Results for crystals that contain scandium: band gaps

Below are 15 crystals that contain scandium with their band gaps. The values come from calculations with PBE, run in GPAW. Before these calculations, all crystal structures had been relaxed with PBEsol. The mean atomic mass comes from the chemical formula, not from the calculations.

| crystal | mean atomic mass (u) | band gap (eV) |
|---|---|---|
| LaYSc2O6 (Pmn2_1) | 41.37 | 4.2 |
| ScGaSeS2 (P2/m) | 51.55 | 0.0 |
| ScAlN2 (P-4m2) | 24.99 | 2.1 |
| ScGaN2 (P2/m) | 35.67 | 1.3 |
| ScRuB (P-62m) | 52.28 | 0.0 |
| CsSc2AsC (P4mm) | 61.95 | 0.8 |
| ScGaIn2Sb4 (P3m1) | 103.92 | 0.0 |
| LaScTa2O8 (P2) | 56.15 | 4.0 |
| La2ScGaO6 (P4/mmm) | 48.85 | 2.9 |
| ScTaC2 (R-3m) | 62.48 | 0.0 |
| ScGaN2 (P3m1) | 35.67 | 2.2 |
| ScTaInC (P3m1) | 88.18 | 0.0 |
| ScInN2 (I4_1/amd) | 46.95 | 1.6 |
| ScTaInC (P-3m1) | 88.18 | 0.0 |
| YScAl2In2N6 (P3m1) | 41.79 | 1.5 |

Crystals with a larger band gap mostly have a lower mean atomic mass. One exception is LaScTa2O8 against ScGaN2 (P2/m). LaScTa2O8 has the larger band gap (4.0 eV against 1.3 eV), but its mean atomic mass is higher: 56.15 u against 35.67 u. The 3 crystals that contain lanthanum have a mean band gap of 3.7 eV. The rest average 0.8 eV. With PBE, calculated band gaps tend to be smaller than measured values.